Crystals that contain gallium: density, Young's modulus, Poisson's ratio and volume per atom

The table below holds the density, Young's modulus, Poisson's ratio and volume per atom for 20 crystals that contain gallium. All values are computed with HSE06 in the unnamed plane-wave code.

| crystal | structure | density (g/cm³) | Young's modulus (GPa) | Poisson's ratio | volume per atom (Å³) |
|---|---|---|---|---|---|
| GaN | rock salt | 7.458 | 407 | 0.2295 | 9.321 |
| Al2GaSbAs2 | P3m1 | 4.378 | 99 | 0.2476 | 24.988 |
| V2Ga | I4/mmm | 6.972 | 259 | 0.2524 | 13.624 |
| La3GaO | Pm-3m | 6.663 | 106 | 0.2564 | 25.043 |
| Y3GaO | Pm-3m | 5.692 | 129 | 0.2596 | 20.563 |
| GdGaO3 | R3c | 8.097 | 202 | 0.2742 | 11.278 |
| Ga2CuPSeS | C222_1 | 4.665 | 102 | 0.2787 | 20.467 |
| Ga2CuPSe2 | I-4m2 | 5.034 | 95 | 0.2797 | 21.548 |
| Ga2Ru | P4/mmm | 7.984 | 195 | 0.2813 | 16.675 |
| Ga2CuAgTe3Se | P1 | 5.777 | 59 | 0.3028 | 27.763 |
| Ba3GaO | Pm-3m | 5.134 | 40 | 0.3051 | 32.194 |
| Ga2CuAgTe2Se2 | C2 | 5.700 | 60 | 0.3085 | 26.366 |
| GaIrO4 | I4_1md | 8.857 | 288 | 0.3120 | 10.184 |
| Ga2CuAgSe4 | I-4 | 5.508 | 65 | 0.3186 | 23.618 |
| Gd3GaO6 | R3 | 7.800 | 155 | 0.3226 | 13.572 |
| GdGa3O6 | R3 | 7.160 | 195 | 0.3231 | 10.724 |
| GaRh5P | P4/mmm | 10.617 | 258 | 0.3260 | 13.746 |
| AlGaAg2O4 | R-3m | 6.776 | 149 | 0.3481 | 11.531 |
| GaPd | CsCl type | 9.951 | 86 | 0.4011 | 14.697 |
| GaNi4Ge3 | Im-3m | 8.812 | 57 | 0.4395 | 12.305 |

The Young's modulus and the volume per atom tend to run against each other: where the Young's modulus is higher, the volume per atom is mostly smaller. La3GaO has a higher Young's modulus than GaNi4Ge3 (106 GPa against 57 GPa), yet its volume per atom is larger (25.043 Å³ against 12.305 Å³). The tendency likewise fails for GaRh5P against AlGaAg2O4. The Young's modulus is higher for GaRh5P (258 GPa) than for AlGaAg2O4 (149 GPa), while the volume per atom is larger for GaRh5P (13.746 Å³) than for AlGaAg2O4 (11.531 Å³). I split the table into the 5 crystals that contain selenium and the others. The mean Young's modulus is 76 GPa for the first group and 175 GPa for the second. The Young's modulus ranges from 40 GPa for Ba3GaO up to 407 GPa for GaN.